We calculated volume per atom and density for 9 crystals of space group P6_222. The method was PET-OMAD-S and the program was UPET 0.3.1. The results are collected in the table below. The mean atomic mass is not a calculated result. It follows directly from the formula of each crystal.

```json
[
  {"crystal": "HfSn2", "mean atomic mass (u)": 138.64, "volume per atom (Å³)": 21.788, "density (g/cm³)": 10.566},
  {"crystal": "WPb2", "mean atomic mass (u)": 199.41, "volume per atom (Å³)": 21.734, "density (g/cm³)": 15.236},
  {"crystal": "MoPb2", "mean atomic mass (u)": 170.12, "volume per atom (Å³)": 21.729, "density (g/cm³)": 13.000},
  {"crystal": "MoSn2", "mean atomic mass (u)": 111.12, "volume per atom (Å³)": 19.082, "density (g/cm³)": 9.670},
  {"crystal": "ZnS", "mean atomic mass (u)": 48.72, "volume per atom (Å³)": 17.336, "density (g/cm³)": 4.667},
  {"crystal": "GeO2", "mean atomic mass (u)": 34.88, "volume per atom (Å³)": 16.424, "density (g/cm³)": 3.526},
  {"crystal": "NbGe2", "mean atomic mass (u)": 79.39, "volume per atom (Å³)": 15.872, "density (g/cm³)": 8.306},
  {"crystal": "SiO2", "mean atomic mass (u)": 20.03, "volume per atom (Å³)": 13.856, "density (g/cm³)": 2.400},
  {"crystal": "WSi2", "mean atomic mass (u)": 80.00, "volume per atom (Å³)": 13.325, "density (g/cm³)": 9.970}
]
```

The volume per atom and the mean atomic mass tend to move together. A crystal with a larger volume per atom usually has a higher mean atomic mass as well. The tendency does not hold everywhere. Take GeO2 and WSi2. The volume per atom of GeO2 is 16.424 Å³ and that of WSi2 is 13.325 Å³, so GeO2 has the larger volume per atom. Even so, the mean atomic mass of GeO2 is lower than that of WSi2, 34.88 u compared with 80.00 u.